# A table of net spin moment per atom and density of states near the Fermi level for crystals of four elements

This table gathers net spin moment per atom and density of states near the Fermi level for 15 crystals of four elements. All of them came from r2SCAN calculations run in VASP 6.6.1. The atomic positions and cells came from an earlier relaxation with PBE.

```
crystal      structure  net moment per atom (μB)  DOS within 0.2 eV of the Fermi level (states/eV per atom)
Ca2NbFeO6       P4/mmm                     0.472                                                       0.13
SrMnNO2         P4/mmm                     0.400                                                       0.18
HfCr2AlN4         P2/m                     0.632                                                       0.18
Na2Ti2Sb2O      I4/mmm                     0.213                                                       0.32
MnAlPtSn         F-43m                     1.007                                                       0.33
Mn6Cd2CN        P4/mmm                     2.088                                                       0.36
FeBiAsS         P4/nmm                     0.631                                                       0.41
Hf2CoPt3Si4      P-4m2                     0.066                                                       0.45
Fe2Co4SiPb        R-3m                     1.426                                                       0.47
V2NiPt3Si2          Pm                     0.487                                                       0.53
Cd2Co6CN        P4/mmm                     0.916                                                       0.54
CoNi3Ag2Sn2         Pm                     0.286                                                       0.56
Mn4AlGaP4         C2/m                     0.758                                                       0.59
Ti3Co3Si2Ge        P-6                     0.122                                                       0.62
CeTi2Ge2Sb        P4mm                     0.474                                                       1.08
```

No clear link between the density of states near the Fermi level and the net spin moment per atom emerged from these values.